This table summarises the volume per atom and band gap of 9 crystals of four elements. The values are not measured but were calculated with r2SCAN+rVV10 in VASP. The column of mean atomic mass is obtained from the formula of each crystal rather than from the calculations.

\begin{tabular}{lrrrr}
\hline
crystal & structure & volume per atom (Å³) & band gap (eV) & mean atomic mass (u) \\
\hline
Ta3WTe7S & Pm & 25.71 & 0.00 & 137.66 \\
Ge2Bi2Te4Se & Cm & 31.74 & 0.55 & 128.07 \\
ReW2MoSe8 & Pm & 21.25 & 0.00 & 106.80 \\
AlPd3Bi2Cl2 & I-4m2 & 21.78 & 0.00 & 104.39 \\
NiAu2PtSi4 & Pm & 16.10 & 0.00 & 95.01 \\
Ga4In4Se5S3 & Pm & 25.95 & 1.10 & 76.83 \\
BaSrIrO4 & I4mm & 14.55 & 0.00 & 68.74 \\
Zr2HfSnS8 & P2/m & 22.90 & 0.53 & 61.34 \\
Y2InBN4 & Cm & 17.45 & 0.49 & 44.93 \\
\hline
\end{tabular}

Crystals with a larger volume per atom tend, on the whole, to have a larger band gap as well. Ta3WTe7S departs from this tendency. Its volume per atom is larger than that of Y2InBN4 (25.71 Å³ against 17.45 Å³), yet its band gap is smaller (0.00 eV against 0.49 eV). A mean volume per atom of 26.31 Å³ is found for the 3 crystals that contain selenium, as against 19.75 Å³ for the rest of the table.